Below, 10 crystals that contain carbon are compared by their mean nearest-neighbour distance, density and formation energy, each calculated with rev-vdW-DF2 as implemented in CP2K.

\begin{tabular}{lrrr}
\hline
crystal & mean nearest-neighbour distance (Å) & density (g/cm³) & formation energy (eV/atom) \\
\hline
SiC (wurtzite) & 1.891 & 3.2 & -0.25 \\
Si3GeC4 (P3m1) & 1.838 & 3.8 & 0.06 \\
AlBSeC (P3m1) & 2.070 & 4.3 & 0.26 \\
Ti3C2 (P-3m1) & 2.098 & 4.7 & -0.84 \\
HfSi3SnC3 (P3m1) & 2.054 & 6.0 & 0.21 \\
Hf2Si4Ge3C3 (P3m1) & 2.129 & 6.1 & 0.18 \\
Ge3Sn4Pb4C5 (P3m1) & 2.469 & 7.2 & 0.94 \\
GePb6C5 (P3m1) & 2.383 & 8.7 & 1.32 \\
YRe2GeC (Cmcm) & 2.213 & 11.3 & -0.25 \\
Ta2WMo3C3N3 (P31m) & 2.171 & 12.3 & -0.56 \\
\hline
\end{tabular}

The mean nearest-neighbour distance spans from 1.838 Å for Si3GeC4 up to 2.469 Å for Ge3Sn4Pb4C5. Looking down the table, the crystals with a higher density mostly show a larger mean nearest-neighbour distance as well. Ta2WMo3C3N3 does not fit this tendency: its density is higher than that of Ge3Sn4Pb4C5 (12.3 g/cm³ against 7.2 g/cm³), yet its mean nearest-neighbour distance is smaller (2.171 Å against 2.469 Å).

Calculations of this kind do not tell us whether all of these crystals can actually be made, and some of them exist only on paper.